For 16 tellurium vacancies in crystals that contain tellurium, gap between filled and empty levels, outward shift of the neighbours and defect formation energy were calculated with PBE using GPAW. The results are given below.

```
crystal     crystal structure                                                               defect  gap between filled and empty levels (eV)  mean outward shift of neighbours (Å)  defect formation energy (eV)
ZnTe                     Imm2  Te vacancy, −3% biaxial strain in the (110) plane, cell of 31 atoms                                      1.54                                 -0.15                          2.70
LiInTe2                 I-42d                                         Te vacancy, cell of 31 atoms                                      1.13                                  0.02                          1.74
MgCd3Te4                 P3m1                           Te vacancy (site 2 of 4), cell of 31 atoms                                      0.91                                 -0.05                          2.43
MoTe2                       –                                  Te vacancy, sheet, cell of 35 atoms                                      0.82                                 -0.06                          2.41
BiSbTe2Se                   –          Te vacancy (next to 2 Bi and 1 Sb), sheet, cell of 19 atoms                                      0.46                                 -0.10                          1.33
Zn2TeSe                  P3m1                           Te vacancy (site 1 of 3), cell of 35 atoms                                      0.46                                 -0.36                          2.82
Cd5HgTe3S3                 Pm                           Te vacancy (site 2 of 3), cell of 23 atoms                                      0.45                                 -0.14                          2.31
Ge5Te4S                    Cm                           Te vacancy (site 3 of 4), cell of 29 atoms                                      0.23                                 -0.09                          2.27
InBi2SbTe6                  –          Te vacancy (next to 2 Bi and 1 In), sheet, cell of 19 atoms                                      0.22                                  0.03                          1.14
Rb2TeCl6                Fm-3m                                         Te vacancy, cell of 35 atoms                                      0.18                                  0.41                          6.58
Bi3SbTe6                    –                    Te vacancy (site 4 of 6), sheet, cell of 19 atoms                                      0.16                                 -0.13                          1.70
GeBi2Te4                    –          Te vacancy (next to 3 Bi and 3 Ge), sheet, cell of 27 atoms                                      0.15                                 -0.06                          1.63
SnBiSbTe4                   –          Te vacancy (next to 3 Sb and 3 Sn), sheet, cell of 27 atoms                                      0.11                                 -0.11                          1.84
GeBiSbTe4                   –          Te vacancy (next to 3 Bi and 3 Ge), sheet, cell of 27 atoms                                      0.06                                 -0.07                          1.86
Ge4SnTe4S                  Cm                           Te vacancy (site 1 of 4), cell of 29 atoms                                      0.02                                 -0.15                          1.91
Ga7Te10                   R32                           Te vacancy (site 3 of 5), cell of 33 atoms                                      0.00                                 -0.42                          1.49
```

Of all entries, the Te vacancy in Rb2TeCl6 shows the largest outward shift of the neighbours (0.41 Å) and the Te vacancy in Ga7Te10 the smallest (-0.42 Å). No clear relation between gap between filled and empty levels and outward shift of the neighbours is seen in this table.

Defect energies are for neutral defects, with atoms exchanged against the pure elements.